Computed mean nearest-neighbour distance and work function for a set of films with (100) faces

Each row of the table corresponds to one of 16 films with (100) faces and gives its mean nearest-neighbour distance and work function. The values were calculated with LDA using VASP.

```
crystal         crystal structure                     film  mean nearest-neighbour distance (Å)  work function (eV)
WP(100)                      Pnma                   14.2 Å                                2.439                5.18
Mn2Fe3(100)                     –  10 Å, Mn at the surface                                2.301                4.74
Al2GaAsN2(100)              I-4m2                    5.1 Å                                1.959                4.21
W3Mo2(100)                   C2/m                   12.8 Å                                2.614                4.63
Cu2IN(100)                  I-4m2                    5.3 Å                                1.966                5.41
TiTaAl4(100)                 P2/m                    6.0 Å                                2.695                4.41
NaAlSi(100)                P4/nmm                    6.1 Å                                2.676                3.96
LiAg3(100)                 I4/mmm                    7.9 Å                                2.715                4.16
CaMoS2Cl(100)               I-4m2                    3.8 Å                                2.322                4.91
ZnAl4Pt(100)                 I422                    9.2 Å                                2.504                4.26
Sc3CoC4(100)                 Immm                    8.4 Å                                1.817                4.07
MgSn(100)                    Pmmn                    8.9 Å                                2.919                4.08
Ti3MoN2(100)                 Imm2                    4.1 Å                                2.018                3.73
FeCoNi(100)                  C2/m                    5.9 Å                                2.385                5.43
Ag3Sn(100)                   Pmmn                    7.1 Å                                2.876                4.77
PtIrSi2(100)               Pmn2_1                    3.5 Å                                2.359                4.84
```

Among the crystals listed, the largest mean nearest-neighbour distance belongs to MgSn(100) (2.919 Å) and the smallest mean nearest-neighbour distance to Sc3CoC4(100) (1.817 Å). There is no evident connection between the work function and the mean nearest-neighbour distance of the crystals listed here. Sc3CoC4(100) and MgSn(100) have nearly the same work function, 4.07 eV and 4.08 eV, but clearly different mean nearest-neighbour distances, 1.817 Å and 2.919 Å.